The following table contains calculated values of the net spin moments per atom for 13 crystals with the spinel structure that contain oxygen. The calculations were carried out in Quantum ESPRESSO with PBEsol. The values of the mean atomic mass follow directly from the chemical formula and are not calculated results.

```
crystal,net moment per atom (μB),mean atomic mass (u)
NiRh2O4,0.00,46.93
TiMn2O4,1.43,31.68
FeRh2O4,0.00,46.52
TiNi2O4,0.57,32.75
MnRh2O4,0.00,46.39
Ga2CoO4,0.00,37.48
CuRh2O4,0.11,47.62
Al2CoO4,0.43,25.27
Ti2FeO4,0.39,30.80
NaMo2O4,0.40,39.84
Mn2SiO4,1.40,28.85
Co2CuO4,0.14,35.06
KMo2O4,0.58,42.14
```

Taken together, the 3 crystals that contain manganese give a mean net spin moment per atom of 0.94 μB, the remaining ones a mean of 0.26 μB. A higher mean atomic mass tends to go with a smaller net spin moment per atom in this table. KMo2O4 and Ti2FeO4 run against this tendency. Although KMo2O4 has the higher mean atomic mass (42.14 u, compared with 30.80 u for Ti2FeO4), its net spin moment per atom of 0.58 μB is larger than the 0.39 μB of Ti2FeO4.